7 crystals of space group P-3m1 were calculated with PBEsol in the unnamed code. The table gives their minimum optical phonon frequency, bulk modulus and phonon-limited resistivity at 300 K.

```
crystal,min. optical phonon at Γ (cm⁻¹),bulk modulus (GPa),resistivity from phonons at 300 K (μΩ cm)
Ti2TaC2N,153.8,300,15.3
Hf2TaC2N,107.1,288,17.0
Zr2TaC2N,134.6,281,17.8
HfTi2CN2,133.1,266,16.3
Zr3C2N,143.7,246,11.6
Hf2CO,131.3,223,42.8
Nb4Al2CN,84.0,182,29.5
```

Where the minimum optical phonon frequency is higher, the phonon-limited resistivity at 300 K is usually lower. The trend breaks for Ti2TaC2N and Zr3C2N. Although the minimum optical phonon frequency of Ti2TaC2N is higher, at 153.8 cm⁻¹ against 143.7 cm⁻¹, its phonon-limited resistivity at 300 K of 15.3 μΩ cm is higher than the 11.6 μΩ cm of Zr3C2N. A pair close in minimum optical phonon frequency is HfTi2CN2 and Hf2CO (133.1 cm⁻¹, 131.3 cm⁻¹). Their phonon-limited resistivities at 300 K are 16.3 μΩ cm and 42.8 μΩ cm. The phonon-limited resistivity at 300 K ranges from 11.6 μΩ cm for Zr3C2N to 42.8 μΩ cm for Hf2CO. Phonon-limited resistivity at 300 K down the group, one element varied: Ti2TaC2N 15.3 μΩ cm, Zr2TaC2N 17.8 μΩ cm, Hf2TaC2N 17.0 μΩ cm. The steps differ in sign.